## Crystals of three elements: volume per atom and density of states near the Fermi level

Below, volume per atom and density of states near the Fermi level for 15 crystals of three elements. All of it was calculated in VASP at the PBEsol level.

```
crystal	volume per atom (Å³)	DOS within 0.2 eV of the Fermi level (states/eV per atom)
Sc3Se3N (P-62m)	19.485	0.070
Hg2PF (R3m)	23.158	0.214
LaCu2Si2 (I4/mmm)	16.599	0.279
TiGaSb (Fdd2)	17.969	0.387
GePb6C (Pm)	27.581	0.455
SrBi2S6 (P-31m)	27.320	0.456
Ti2TaAl5 (Pmm2)	15.745	0.474
Hf2AgSb3 (P-4m2)	22.051	0.490
Ta2Al5Rh (P4/mmm)	15.498	0.571
Ta2RuN3 (P-6)	11.092	0.637
TiTaO4 (R-3m)	9.795	0.685
Y2NiSi3 (P-6m2)	17.976	0.745
Co3Pd3Pt2 (P4mm)	13.255	1.048
Co2NiIr (P3m1)	11.632	1.297
DyYN2 (P4/mmm)	14.159	1.350
```

- The highest density of states near the Fermi level belongs to DyYN2, at 1.350 states/eV per atom, and the lowest density of states near the Fermi level to Sc3Se3N, at 0.070 states/eV per atom.
- Volume per atom and density of states near the Fermi level roughly move against each other: where the volume per atom is larger, the density of states near the Fermi level is mostly lower.
- The trend fails for GePb6C and Sc3Se3N. GePb6C leads in volume per atom, 27.581 Å³ to 19.485 Å³, and yet its density of states near the Fermi level of 0.455 states/eV per atom is higher than the 0.070 states/eV per atom of Sc3Se3N.